Density and minimum direct gap for a set of crystals that contain lead

The following table gives calculated values for 9 crystals that contain lead: the density and minimum direct gap, obtained with r2SCAN in VASP.

| crystal | density (g/cm³) | minimum direct gap (eV) |
|---|---|---|
| SnPb5TeSe5 (P3m1) | 7.75 | 0.55 |
| HgPbO2 (R-3m) | 8.79 | 1.99 |
| BaPbPI (Pmm2) | 4.35 | 1.06 |
| Hg2PbTe2Se (Imm2) | 7.02 | 0.69 |
| Ag2SiPbO4 (P-6m2) | 6.91 | 1.98 |
| BaNb2Al2Pb3O12 (I4mm) | 7.98 | 1.40 |
| Pb4TeSe3 (Cmmm) | 8.04 | 0.55 |
| SnPb2Se3 (I4/mmm) | 7.40 | 0.18 |
| CdPb2SeS2 (I4/mmm) | 7.25 | 1.28 |

The density ranges from 4.35 g/cm³ for BaPbPI to 8.79 g/cm³ for HgPbO2. Sorting the crystals by density leaves the minimum direct gap without any clear order, so the two appear unrelated in this set. Hg2PbTe2Se and Ag2SiPbO4 almost share a density (7.02 g/cm³, 6.91 g/cm³), while their minimum direct gap values, 0.69 eV and 1.98 eV, lie clearly apart.